Comparison of effective electron mass, effective hole mass and formation energy across crystals that contain caesium

This table collects the effective electron mass, effective hole mass and formation energy of 9 crystals that contain caesium. The values come from LDA calculations carried out in CP2K.

| crystal | electron mass (mₑ) | hole mass (mₑ) | formation energy (eV/atom) |
|---|---|---|---|
| Cs2CdPbF6 (Fm-3m) | 0.64 | 0.757 | -2.610 |
| Cs2CdPbF6 (R-3m) | 0.51 | 1.524 | -2.607 |
| CsLaTe2 (R-3m) | 0.48 | 0.389 | -1.507 |
| Cs2CdCl2F2 (P4/mmm) | 0.43 | 0.986 | -2.243 |
| CsMgCl3 (R-3m) | 0.41 | 1.415 | -2.163 |
| CsKMgSe2 (P-4m2) | 0.40 | 1.247 | -0.829 |
| Cs2HgSnTe4 (I-42m) | 0.28 | 0.460 | -0.605 |
| CsKMgTe2 (P-4m2) | 0.28 | 1.086 | -0.713 |
| Cs2Ga2Br3Cl3 (Fmm2) | 0.25 | 0.479 | -1.592 |

Of all entries, Cs2HgSnTe4 has the highest formation energy, at -0.605 eV/atom. Cs2CdPbF6 (Fm-3m) has the lowest, at -2.610 eV/atom. A higher formation energy generally goes with a smaller effective electron mass.

An exception is CsLaTe2. With a higher formation energy than CsMgCl3 (-1.507 eV/atom and -2.163 eV/atom), it has the larger effective electron mass (0.48 mₑ and 0.41 mₑ). CsKMgSe2 and Cs2Ga2Br3Cl3 form a further exception. Although CsKMgSe2 has a higher formation energy (-0.829 eV/atom, compared with -1.592 eV/atom for Cs2Ga2Br3Cl3), its effective electron mass is larger: 0.40 mₑ, compared with 0.25 mₑ.

Calculations of this kind do not show whether all of these crystals can be made. Some exist only on paper.